# A table of change in volume per atom, maximum atomic spin moment and gap between filled and empty levels for point defects in crystals that contain oxygen

The table below gives the change in volume per atom, maximum atomic spin moment and gap between filled and empty levels for 6 point defects in crystals that contain oxygen. All numbers come from PBE calculations run in Quantum ESPRESSO.

\begin{tabular}{lrrrrr}
\hline
crystal & crystal structure & defect & change in volume (\%) & max. spin moment of an atom (μB) & gap between filled and empty levels (eV) \\
\hline
YTaO4 & C2/c & 25\% Ti & -3.719 & 0.8 & 0.246 \\
MgZnGeO4 & C2/m & 12.5\% N & 0.548 & 0.4 & 0.000 \\
SrCu2O2 & I4\_1/amd & 12.5\% N & 0.652 & 0.3 & 0.000 \\
HfVO4 & Pmn2\_1 & Sb-doped, cell of 24 atoms & 2.482 & 1.0 & 0.000 \\
SiO2 & C222\_1 & 25\% Ga & 7.402 & 0.3 & 0.065 \\
SrZrNb2O8 & C2 & 6.25\% As & 13.194 & 0.2 & 0.143 \\
\hline
\end{tabular}

I could not find a clear trend between the maximum atomic spin moment and the gap between filled and empty levels in this table.